### Minimum optical phonon frequency, formation energy and lattice parameter a of crystals of space group I-4 that contain nitrogen

PET-OMAD-S calculations with UPET 0.3.1 were performed for 6 crystals of space group I-4 that contain nitrogen, and the resulting minimum optical phonon frequency, formation energy and lattice parameter a are given in the table.

```
crystal	min. optical phonon at Γ (cm⁻¹)	formation energy (eV/atom)	a (Å)
TiSiGe2N4	-247.0	-0.3904	4.87
SiGe2SnN4	-222.4	0.1043	5.04
Li3AgH8N4	54.5	-0.4146	4.91
HfSi5N8	80.3	-1.1445	6.66
Mg2SiSnN4	217.8	-0.8411	4.71
MgAl2GeN4	258.1	-1.0541	4.46
```

- In most cases, the minimum optical phonon frequency is lower where the formation energy is higher.
- One counterexample is found in SiGe2SnN4, whose formation energy is higher than that of TiSiGe2N4 (0.1043 eV/atom against -0.3904 eV/atom) while its minimum optical phonon frequency is higher (-222.4 cm⁻¹ against -247.0 cm⁻¹).
- With 0.1043 eV/atom, the formation energy of SiGe2SnN4 is the highest in the set. The lowest formation energy, -1.1445 eV/atom, is calculated for HfSi5N8.

A negative frequency in the table is to be read as an imaginary one, and it signifies that the structure is unstable in this form.